For 7 crystals of space group P4/mmm, the table gives the minimum optical phonon frequency, maximum zone-centre phonon frequency without LO shift, density and mean nearest-neighbour distance calculated with r2SCAN in VASP 6.6.1.

\begin{tabular}{lrrrr}
\hline
crystal & min. optical phonon at Γ (cm⁻¹) & max. phonon at Γ, no LO shift (cm⁻¹) & density (g/cm³) & mean nearest-neighbour distance (Å) \\
\hline
MgNbC2 & -129.3 & 596.1 & 5.191 & 2.223 \\
ScNbC2 & 109.3 & 622.7 & 5.753 & 2.251 \\
Ga2PN & -245.9 & 393.0 & 5.742 & 2.366 \\
Al2CuRu & 146.2 & 420.6 & 6.915 & 2.565 \\
BaSrO2 & -52.8 & 296.2 & 5.416 & 2.699 \\
TaAl6W & 108.7 & 378.8 & 7.171 & 2.702 \\
TaIr & 123.3 & 177.1 & 19.477 & 2.799 \\
\hline
\end{tabular}

Where the density is higher, the mean nearest-neighbour distance tends to be larger too. Compared with BaSrO2, ScNbC2 has the higher density (5.753 g/cm³ against 5.416 g/cm³), yet its mean nearest-neighbour distance, at 2.251 Å against 2.699 Å, is smaller. Of all entries, TaIr has the highest density, at 19.477 g/cm³, and MgNbC2 the lowest, at 5.191 g/cm³. As is usual for phonon tables, imaginary frequencies appear with a negative sign. A structure with such a frequency is not stable in this form.